## The formation energy, Young's modulus and lattice parameter a of crystals of space group F-43m as calculated

I used VASP with LDA to calculate the formation energy, Young's modulus and lattice parameter a of 18 crystals of space group F-43m. The table collects the results. The mean atomic mass is listed for reference and follows from the formula alone.

\begin{tabular}{lrrrr}
\hline
crystal & formation energy (eV/atom) & Young's modulus (GPa) & a (Å) & mean atomic mass (u) \\
\hline
LiCoIrSi & -0.6273 & 309.0 & 5.5728 & 71.5 \\
TiNiWMo & -0.0647 & 204.2 & 6.0652 & 96.6 \\
AlNiWMo & -0.0150 & 182.9 & 6.0307 & 91.4 \\
BaSrTiSnO6 & -3.0817 & 271.4 & 7.9733 & 48.8 \\
MgZrInIr & -0.5475 & 146.3 & 6.5108 & 105.6 \\
MgZrAlIr & -0.6833 & 175.1 & 6.3545 & 83.7 \\
MgZrTlIr & -0.3409 & 101.3 & 6.5563 & 128.0 \\
Be5Pd & -0.3431 & 338.1 & 5.8971 & 25.2 \\
TaMnAlIr & -0.6035 & 336.4 & 6.0222 & 113.8 \\
Zn4SO7 & -1.2551 & 97.6 & 8.1310 & 33.8 \\
BaSrZrTiO6 & -3.6167 & 268.8 & 8.0345 & 46.0 \\
Be5Co & -0.2141 & 339.2 & 5.6898 & 17.3 \\
Zn4SeO7 & -1.2686 & 85.5 & 8.3306 & 37.7 \\
CaMgFeH6 & -0.6164 & 132.8 & 6.5693 & 14.0 \\
Be5Pt & -0.4883 & 400.3 & 5.8968 & 40.0 \\
NbNiWMo & 0.1249 & 124.9 & 6.1591 & 107.8 \\
FeCoRuSi & -0.3313 & 274.2 & 5.6637 & 61.0 \\
Zn4TeO7 & -1.5336 & 95.5 & 8.4949 & 41.8 \\
\hline
\end{tabular}

Where the Young's modulus is higher, the lattice parameter a tends to be smaller. I note BaSrZrTiO6 and NbNiWMo as one departure from the rule. The Young's modulus of BaSrZrTiO6 (268.8 GPa) is higher than that of NbNiWMo (124.9 GPa), and still its lattice parameter a, 8.0345 Å, is larger than 6.1591 Å.

BaSrTiSnO6 and MgZrAlIr also go against the tendency: BaSrTiSnO6 has the higher Young's modulus (271.4 GPa against 175.1 GPa), yet its lattice parameter a is larger than that of MgZrAlIr (7.9733 Å against 6.3545 Å). Of the crystals listed, Be5Pt has the highest Young's modulus (400.3 GPa) and Zn4SeO7 the lowest Young's modulus (85.5 GPa).